For this report, 6 crystals of space group R3c that contain oxygen were studied. Their effective electron mass and lattice parameter c, as calculated with PBE in ABINIT, are shown in the table. The mean atomic mass does not come from the calculations, since it is fixed by the chemical formula.

```json
[
  {"crystal": "MgSiO3", "electron mass (mₑ)": 0.4, "c (Å)": 12.545, "mean atomic mass (u)": 20.08},
  {"crystal": "AlInO3", "electron mass (mₑ)": 0.3, "c (Å)": 13.505, "mean atomic mass (u)": 37.96},
  {"crystal": "MgPbO3", "electron mass (mₑ)": 0.3, "c (Å)": 14.547, "mean atomic mass (u)": 55.90},
  {"crystal": "ScBiO3", "electron mass (mₑ)": 0.7, "c (Å)": 14.605, "mean atomic mass (u)": 60.39},
  {"crystal": "ScInO3", "electron mass (mₑ)": 0.4, "c (Å)": 14.613, "mean atomic mass (u)": 41.55},
  {"crystal": "LuYO3", "electron mass (mₑ)": 0.4, "c (Å)": 15.061, "mean atomic mass (u)": 62.37}
]
```

Looking at the lattice parameter c, the two ends of the range are LuYO3 with 15.061 Å and MgSiO3 with 12.545 Å. On the whole, the lattice parameter c tends to be larger where the mean atomic mass is higher. MgPbO3 and ScInO3 go against this tendency. MgPbO3 has the higher mean atomic mass of the two (55.90 u against 41.55 u), but its lattice parameter c (14.547 Å) is smaller than that of ScInO3 (14.613 Å).